The table gives calculated values of the lattice parameter b and lattice parameter a for 6 crystals of space group P2/c that contain oxygen. The calculations were done in VASP 6.6.1 with LDA.

| crystal | b (Å) | a (Å) |
|---|---|---|
| ScTaO4 | 5.6246 | 4.773 |
| MgWO4 | 5.6226 | 4.641 |
| LaTaO4 | 5.6067 | 5.271 |
| ScNbO4 | 5.6048 | 4.782 |
| HfTiO4 | 5.4333 | 5.421 |
| YTaO4 | 5.3533 | 5.073 |

- On the whole, the lattice parameter a tends to be smaller where the lattice parameter b is larger.
- ScTaO4 and MgWO4 go against this tendency. ScTaO4 has the larger lattice parameter b of the two (5.6246 Å against 5.6226 Å), but its lattice parameter a (4.773 Å) is larger than that of MgWO4 (4.641 Å).
- The largest lattice parameter a is found for HfTiO4 and the smallest for MgWO4, with values of 5.421 Å and 4.641 Å.
- For ScTaO4 4.773 Å, YTaO4 5.073 Å, LaTaO4 5.271 Å, where only one element is replaced by the next one down its group, the lattice parameter a goes up with each step.